# Films with (010) faces and their electron affinity, ionisation energy and surface energy

We calculated electron affinity, ionisation energy and surface energy for 8 films with (010) faces with PBE, using VASP, and put the results in the table below.

| crystal | crystal structure | film | electron affinity (eV) | ionisation energy (eV) | surface energy (J/m²) |
|---|---|---|---|---|---|
| Al3BP4(010) | Cm | 3.7 Å | 3.976 | 5.745 | 0.53 |
| CuAsS(010) | Pnma | 5.7 Å | 3.985 | 4.935 | 0.36 |
| Ge2TeS(010) | Cm | 8.1 Å | 3.990 | 4.935 | 0.19 |
| CsRbAu2Se2(010) | Amm2 | 3.6 Å | 2.507 | 3.822 | 0.17 |
| HfTiS4(010) | Pc | 6.2 Å | 5.334 | 6.611 | 0.19 |
| TiO2(010) | Pbcn | 11.2 Å | 4.497 | 7.089 | 0.80 |
| Sn3Te2(010) | P2_1/m | 4.0 Å | 4.335 | 4.624 | 0.14 |
| Mg4CdO5(010) | Immm | 6.6 Å | 2.881 | 5.010 | 0.69 |

The highest surface energy in the table belongs to TiO2(010), at 0.80 J/m², and the lowest to Sn3Te2(010), at 0.14 J/m². There's a general trend here: the higher the ionisation energy, the higher the surface energy, more or less.

HfTiS4(010) and Mg4CdO5(010) don't follow the trend. The ionisation energy of HfTiS4(010) is 6.611 eV, that of Mg4CdO5(010) 5.010 eV, yet HfTiS4(010) has the lower surface energy: 0.19 J/m² against 0.69 J/m². CuAsS(010) and Mg4CdO5(010) have nearly the same ionisation energy, 4.935 eV and 5.010 eV, but their surface energy differs clearly: 0.36 J/m² against 0.69 J/m². If you split off the 3 crystals that contain sulfur, their average surface energy is 0.25 J/m², compared with 0.47 J/m² for the others.